Calculated values of formation energy, minimum direct gap and mean nearest-neighbour distance for crystals of three elements

For 13 crystals of three elements, I calculated the formation energy, minimum direct gap and mean nearest-neighbour distance with LAK as implemented in VASP. The results are collected in the following table.

```
crystal                formation energy (eV/atom)  minimum direct gap (eV)  mean nearest-neighbour distance (Å)
LiAlO2 (R-3m)                             -3.0051                    7.961                                 1.96
Zr3GeO8 (P-43m)                           -3.3487                    4.503                                 1.98
HfSnO4 (P-4m2)                            -2.8800                    2.963                                 2.03
Zn3SeS2 (I-4m2)                           -1.0415                    2.593                                 2.39
MgZnSe2 (R3m)                             -1.1566                    2.540                                 2.51
MgZnO2 (R3m)                              -2.3609                    2.363                                 1.98
TaRuSb (half-Heusler)                     -0.4817                    2.225                                 2.69
RbS3Br (R3m)                              -0.4646                    2.052                                 2.54
YCuS2 (P-4m2)                             -1.4846                    2.019                                 2.47
K4CdSb2 (R-3m)                            -0.5424                    1.127                                 3.22
ScGa3N4 (Pm-3m)                           -0.5764                    0.821                                 2.17
Sr3SbN (Pm-3m)                            -1.0200                    0.534                                 2.83
BaPbO3 (I4/mcm)                           -1.9935                    0.238                                 2.32
```

- RbS3Br has the highest formation energy in the table, at -0.4646 eV/atom, while the lowest formation energy, -3.3487 eV/atom, belongs to Zr3GeO8.
- There is a general tendency for the formation energy to be higher when the mean nearest-neighbour distance is larger.
- This does not hold for MgZnSe2 and ScGa3N4. Although the mean nearest-neighbour distance of MgZnSe2 is larger (2.51 Å compared with 2.17 Å), its formation energy of -1.1566 eV/atom is lower than the -0.5764 eV/atom of ScGa3N4.
- I find a mean formation energy of -2.7176 eV/atom for the 5 crystals that contain oxygen, and -0.8460 eV/atom for the rest.